## Results for the density and mean nearest-neighbour distance of crystals that contain tungsten

Calculations with PET-OMat-S in UPET gave the density and mean nearest-neighbour distance for 18 crystals that contain tungsten, which are tabulated below. Unlike the other columns, the mean atomic mass was derived from the formula rather than calculated.

```
crystal            density (g/cm³)  mean atomic mass (u)  mean nearest-neighbour distance (Å)
HfW (P4/mmm)                16.052                181.17                                 2.82
Al4W4BiSb3 (Imm2)           11.033                118.13                                 2.78
WMo (Imma)                  14.539                139.90                                 2.75
MnW (R-3m)                  14.166                119.39                                 2.63
Al4W (Cm)                    6.008                 58.35                                 2.63
Co3Rh3W2 (Amm2)             13.508                106.65                                 2.58
Ta2WSi3 (Cmcm)              10.684                105.00                                 2.52
Ba2CaWO6 (Fm-3m)             6.384                 59.46                                 2.20
ZrWMo4N6 (P3m1)              9.859                 61.91                                 2.17
W2C (Pbcn)                  16.603                126.56                                 2.12
WMo3N2 (Imm2)               11.290                 83.28                                 2.11
TiRu2WN2 (P4mm)             10.598                 76.98                                 2.04
NaW3O9 (P6/mmm)              6.313                 55.27                                 2.00
Li2HfWO6 (C2)                6.202                 47.22                                 1.99
RuWMoO9 (P4mm)               5.252                 43.74                                 1.89
WMoO5 (I4mm)                 4.570                 51.40                                 1.89
CrReW2O12 (Imm2)             5.937                 49.87                                 1.82
TiWSi2O8 (Pmm2)              5.877                 34.66                                 1.81
```

- Crystals with a higher mean atomic mass mostly showed a higher density as well.
- Against this tendency, the mean atomic mass of WMoO5 (51.40 u) exceeded that of Li2HfWO6 (47.22 u), while the density of WMoO5, at 4.570 g/cm³, was lower than that of Li2HfWO6, at 6.202 g/cm³.
- The lower density of WMoO5 compared with Li2HfWO6, despite its heavier atoms, followed from its larger volume per atom, 18.676 Å³ against 12.642 Å³. Density equals mean atomic mass over volume per atom, so the larger volume more than offset the heavier atoms.